This section records the Poisson's ratio, Young's modulus and elastic constant C13 calculated for 13 crystals that contain tantalum. All values came from PET-OMat-S calculations carried out in UPET 0.3.1.

| crystal | Poisson's ratio | Young's modulus (GPa) | C13 (GPa) |
|---|---|---|---|
| TaMoSi3Ge (P4mm) | 0.20 | 324.9 | 84 |
| Zr3TaC4 (R-3m) | 0.21 | 417.7 | 134 |
| Ta3Nb5N8 (P3m1) | 0.23 | 529.8 | 152 |
| TaNbMoP3 (P3m1) | 0.24 | 307.6 | 141 |
| Ta3WN4 (P-6m2) | 0.25 | 509.4 | 185 |
| TaCo2Rh (P4/mmm) | 0.26 | 339.4 | 172 |
| TaVMoC2 (R3m) | 0.29 | 329.1 | 179 |
| Zr4Ta2CN5 (P3m1) | 0.30 | 294.9 | 170 |
| HfTaSi2 (P4/mmm) | 0.35 | 126.7 | 41 |
| TaNi (P4/nmm) | 0.35 | 187.0 | 139 |
| TiTaCu (P4/nmm) | 0.35 | 124.4 | 109 |
| Ti3Ta3Al2 (R32) | 0.35 | 121.2 | 117 |
| TaFeN2 (P-6m2) | 0.37 | 201.6 | 106 |

The highest Poisson's ratio in the table was that of TaFeN2 (0.37), and the lowest was that of TaMoSi3Ge (0.20). The Young's modulus and the Poisson's ratio generally moved in opposite directions: a higher Young's modulus mostly went with a lower Poisson's ratio. Compared with TaMoSi3Ge, Ta3WN4 had a higher Young's modulus, 509.4 GPa against 324.9 GPa, and yet a higher Poisson's ratio, 0.25 against 0.20, contrary to the tendency.